Results for crystals of two elements: minimum direct gaps

The table below lists the minimum direct gaps of 13 crystals of two elements, as calculated with HSE06@PBE in GPAW. Prior to these calculations, all structures were relaxed with PBEsol. It should be kept in mind that the mean atomic mass follows from the composition and was not calculated.

| crystal | structure | mean atomic mass (u) | minimum direct gap (eV) |
|---|---|---|---|
| Ca2Si | Pnma | 36.1 | 0.67 |
| RuSi | P2_13 | 64.6 | 0.75 |
| SiSn | P3m1 | 73.4 | 1.05 |
| NbN | I4_1md | 53.5 | 1.25 |
| ZrSe2 | P4_2/nmc | 83.1 | 1.47 |
| GeC | Pnnm | 42.3 | 1.85 |
| Ta2S5 | Pmmn | 74.6 | 2.07 |
| CdS | wurtzite | 72.2 | 2.13 |
| Ga2O3 | Pbcn | 37.5 | 4.28 |
| BeS | NiAs type | 20.5 | 4.52 |
| CsI | rock salt | 129.9 | 4.94 |
| HfO2 | P4_2/nmc | 70.2 | 6.59 |
| SiO2 | P3_221 | 20.0 | 7.97 |

At 7.97 eV, the minimum direct gap of SiO2 is the largest in this set. That of Ca2Si, at 0.67 eV, is the smallest. Comparing minimum direct gap with mean atomic mass across the table does not reveal a consistent trend.